Films with (010) faces compared by minimum direct gap and surface energy

Here we collect calculated values of the minimum direct gap and surface energy for 18 films with (010) faces. Every value comes from r2SCAN calculations run in the unnamed plane-wave code.

```
crystal           crystal structure    film  minimum direct gap (eV)  surface energy (J/m²)
BaSrZn2S2O2(010)               Amm2   5.8 Å                    2.444                    0.8
TiGeO4(010)                    Cmmm  16.1 Å                    1.506                    1.2
Al2GaIn3N6(010)                  Cm  10.0 Å                    1.199                    1.6
LuTaO4(010)                      Pc  15.1 Å                    4.201                    1.1
SiGeO4(010)                    Cmmm   9.2 Å                    2.838                    1.4
AlGa2In2P5(010)                  Cm   4.0 Å                    2.364                    0.7
NaHO(010)                    P2_1/m  11.8 Å                    3.328                    0.5
Sc2Ge2Te4Se(010)                 Cm   5.8 Å                    1.762                    0.2
AlGaO3(010)                      Cc   8.4 Å                    3.776                    1.2
Ga3AsN2(010)                 Cmc2_1   8.9 Å                    1.644                    1.1
SrS3(010)                      Aea2  16.1 Å                    1.494                    0.3
Al2Ga3InSb6(010)                 Cm  19.7 Å                    0.772                    0.6
Mg2ZnSi3N6(010)                  Cm   4.6 Å                    1.580                    1.5
Al6SbAs3P2(010)                  Cm   6.1 Å                    1.491                    0.8
Sc2TeS2(010)                   Immm   7.6 Å                    1.631                    0.4
TaAlO4(010)                    Pbcn  16.9 Å                    3.828                    1.5
Mg2Zn2CdTe5(010)               Imm2   8.9 Å                    2.393                    0.3
YGaIn2N4(010)                    Cm   7.1 Å                    1.210                    1.3
```

In this table there is no clear relation between the surface energy and the minimum direct gap. Of the crystals listed, Al2GaIn3N6(010) has the highest surface energy (1.6 J/m²) and Sc2Ge2Te4Se(010) the lowest (0.2 J/m²).